The following table gives calculated density and lattice parameter a for 16 crystals of space group P3m1 that contain antimony. The calculations used RPBE and were carried out in SIESTA. Do not count the mean atomic mass among the computed results. It is fixed by the formula.

| crystal | density (g/cm³) | mean atomic mass (u) | a (Å) |
|---|---|---|---|
| B2SbP | 4.699 | 43.59 | 3.4988 |
| Al3SbAsP | 3.378 | 51.43 | 4.1473 |
| Al2SbP | 3.314 | 51.67 | 4.1690 |
| Ga3SbAsP | 4.641 | 72.80 | 4.1919 |
| Ga2SbP | 4.561 | 73.05 | 4.2064 |
| Al3SbAs2 | 3.679 | 58.76 | 4.2157 |
| Al2GaSbAs2 | 4.077 | 65.88 | 4.2351 |
| Ga3SbAs2 | 4.870 | 80.13 | 4.2605 |
| Al2GaSb3 | 4.333 | 81.49 | 4.4540 |
| AlGa3Sb4 | 4.766 | 90.40 | 4.4557 |
| In3SbAsP | 4.944 | 95.35 | 4.4870 |
| In2SbP | 4.854 | 95.59 | 4.5077 |
| In2SbAs | 5.140 | 106.58 | 4.5917 |
| In3Sb2As | 5.124 | 110.48 | 4.6623 |
| GaIn2Sb3 | 5.105 | 110.77 | 4.6703 |
| Na3Li3Sb2 | 2.641 | 41.66 | 5.1543 |

Of the crystals listed, In2SbAs has the highest density (5.140 g/cm³) and Na3Li3Sb2 has the lowest density (2.641 g/cm³). In most rows, a higher mean atomic mass is paired with a higher density. Treat this as a tendency, not a rule. When Al2GaSbAs2 and B2SbP are compared, the tendency is reversed: Al2GaSbAs2 has the higher mean atomic mass, 65.88 u against 43.59 u, yet its density is lower, 4.077 g/cm³ against 4.699 g/cm³. The heavier atoms of Al2GaSbAs2 would by themselves raise its density relative to B2SbP. This is outweighed by the room they take up: 26.830 Å³ per atom for Al2GaSbAs2, 15.405 Å³ for B2SbP. That is why Al2GaSbAs2 ends up less dense.